This table contains calculated volume per atom and density for 19 crystals with the hcp structure. Method: r2SCAN. Program: unnamed code.

```
crystal  volume per atom (Å³)  density (g/cm³)
Mn                       10.4              8.8
Ni                       10.5              9.2
H                        11.5              0.1
Si                       13.7              3.4
Tc                       14.2             11.3
P                        15.0              3.4
Pd                       15.0             11.8
Pt                       15.4             21.0
S                        17.0              3.1
Ti                       17.3              4.6
Li                       21.0              0.5
Cd                       22.0              8.5
Mg                       22.6              1.8
Sn                       27.0              7.3
Sb                       27.1              7.5
Bi                       34.5             10.1
I                        38.0              5.5
Ca                       43.4              1.5
Cs                      124.2              1.8
```

The density is highest for Pt (21.0 g/cm³) and lowest for H (0.1 g/cm³). Sorting the entries by volume per atom does not bring the density into any clear order. The density of a crystal is its mean atomic mass divided by its volume per atom. In units of u and Å³, a factor of 1.6605 yields g/cm³.